Values of change in volume per atom and distance to the site's neighbours in point defects in crystals that contain platinum

For 16 point defects in crystals that contain platinum, the change in volume per atom and distance to the site's neighbours given below were calculated with PBEsol using VASP 6.6.1.

| crystal | crystal structure | defect | change in volume (%) | mean distance to neighbours (Å) |
|---|---|---|---|---|
| Li2PtH4 | I4/mmm | Cu-doped, cell of 28 atoms | -2.76 | 1.56 |
| BaPt | NiAs type | 25% Al | 5.63 | 2.43 |
| MnCo6Pt | P4/mmm | 8.33% Zn | 3.58 | 2.53 |
| NbPt4MoSi6 | Pm | Zn-doped, cell of 24 atoms | -0.10 | 2.54 |
| Pt2SiGe | Pmma | 25% Ga | -0.67 | 2.56 |
| Pt2Si | P31m | Ge-doped, cell of 27 atoms | 0.79 | 2.56 |
| Fe2Co3Pt3 | P-4m2 | 12.5% Cu | -0.08 | 2.58 |
| Al8CuPt3 | Cmmm | Sn-doped, cell of 24 atoms | 1.96 | 2.62 |
| Pt2MoSi3 | Pmc2_1 | As-doped, cell of 24 atoms | 1.02 | 2.63 |
| CoCu2Pt3 | P3m1 | 16.7% Ir | -0.72 | 2.67 |
| Al2NiPt | Pmn2_1 | 12.5% Ga | 1.87 | 2.71 |
| AgPt | R-3m | 6.25% Li | -0.78 | 2.77 |
| Al6Ni3PtRu2 | P4/mmm | Ag-doped, cell of 48 atoms | 0.55 | 2.77 |
| PdPtSiGe | Pmn2_1 | 12.5% Bi | 3.34 | 2.81 |
| ZnAu5Pt6 | P-6m2 | 20% Ag | -0.33 | 2.81 |
| PrInPt4 | F-43m | Pb-doped, cell of 24 atoms | 0.65 | 3.19 |

Knowing the change in volume per atom of one of these crystals gives little indication of its distance to the site's neighbours. The distance to the site's neighbours ranges from 1.56 Å for Cu-doped Li2PtH4 to 3.19 Å for Pb-doped PrInPt4.